## Comparing band gaps across crystals of space group Pmc2_1

Below are 10 crystals of space group Pmc2_1. Their band gaps come from calculations with HSE06@PBE, run in GPAW 26.7.0. The crystal structures were relaxed beforehand with PBEsol, a different method from the one used for these values. Unlike the other columns, the mean atomic mass was not computed. It is simply read off from the formula.

```
crystal	mean atomic mass (u)	band gap (eV)
AlBP2	24.93	1.023
ZrSiO4	30.55	6.555
GaAlN2	31.18	4.360
AlBAsN	31.68	0.738
GaAlP2	39.66	2.144
Al2AsP	39.96	2.356
ZnCdGeO4	44.92	2.640
ZnCdSnO4	51.50	2.394
Ca2ZrHfS6	54.22	1.498
Cd2SeS	83.96	1.744
```

ZrSiO4 has the largest band gap in the table, 6.555 eV. At the other end, AlBAsN has the smallest band gap, 0.738 eV. We find no clear trend connecting mean atomic mass and band gap for these crystals. Of the crystals in the table, 3 contain oxygen. These have a mean band gap of 3.863 eV. The other crystals have a mean of 1.980 eV. A useful pair is GaAlN2 and AlBAsN. Their mean atomic mass is almost equal (31.18 u and 31.68 u), but the band gap is 4.360 eV for GaAlN2 and 0.738 eV for AlBAsN.